**Calculated minimum direct gap, density and mean nearest-neighbour distance of crystals of space group C2/m**

The table gives the minimum direct gap, density and mean nearest-neighbour distance calculated for 9 crystals of space group C2/m. The calculations were performed with GPAW 26.7.0 at the PBE level. The mean atomic mass in the table is not a result of the calculations but follows directly from the chemical formula.

```
crystal    minimum direct gap (eV)  mean atomic mass (u)  density (g/cm³)  mean nearest-neighbour distance (Å)
Cu2P2O7                      0.833                 27.37             3.85                               1.6207
AlInCu2O4                    1.042                 41.61             5.63                               1.9195
LiPS3                        2.094                 26.82             2.03                               2.1476
AlIn3N4                      0.758                 53.43             7.48                               2.2035
Li2ScBiS4                    1.818                 49.51             4.10                               2.6354
Na2LaLuS4                    2.510                 61.01             4.23                               2.7851
Ca4TeCI2                     1.020                 69.22             3.82                               2.7975
Cs4KF5                       5.534                 66.57             4.11                               2.9031
Cs4TlF5                      4.572                 83.10             5.03                               2.9531
```

Among the crystals considered, Cs4TlF5 has the largest mean nearest-neighbour distance, at 2.9531 Å, while the smallest mean nearest-neighbour distance, 1.6207 Å, is obtained for Cu2P2O7. In most cases, the mean nearest-neighbour distance is larger where the mean atomic mass is higher. A deviation is observed for Cu2P2O7 compared with LiPS3. Its mean atomic mass is higher (27.37 u against 26.82 u), but its mean nearest-neighbour distance (1.6207 Å) is smaller than that of LiPS3 (2.1476 Å).

The volumes obtained with PBE are usually slightly overestimated, and the densities are therefore slightly underestimated.